This page collects 9 crystals that contain hafnium together with their elastic constant C33 and formation energy, which we calculated with PET-OMat-S using UPET.

| crystal | structure | C33 (GPa) | formation energy (eV/atom) |
|---|---|---|---|
| ZrHf | WC type | 188.17 | 0.0035 |
| CaHfAu10 | P6/mmm | 157.79 | -0.1653 |
| Hf6GaSn | P-6m2 | 168.73 | -0.2079 |
| HfGe5N8 | I-4 | 199.81 | -0.2449 |
| Hf5VC4 | P-3m1 | 322.71 | -0.6406 |
| Hf3Ti2Ge3 | P6_3/mcm | 255.42 | -0.7362 |
| HfV2WN4 | P3m1 | 695.36 | -0.9853 |
| ZrHf4C5 | I4/mmm | 482.25 | -0.9861 |
| ZrHfAlN3 | P3m1 | 473.25 | -1.5243 |

As a rule of thumb for this table, a higher formation energy goes along with a lower elastic constant C33, though not in every case. HfV2WN4 and ZrHfAlN3 break the pattern: HfV2WN4 has the higher formation energy of the two (-0.9853 eV/atom versus -1.5243 eV/atom), and still its elastic constant C33 (695.36 GPa) is higher than that of ZrHfAlN3 (473.25 GPa). The highest elastic constant C33 in the table belongs to HfV2WN4 (695.36 GPa), and the lowest to CaHfAu10 (157.79 GPa).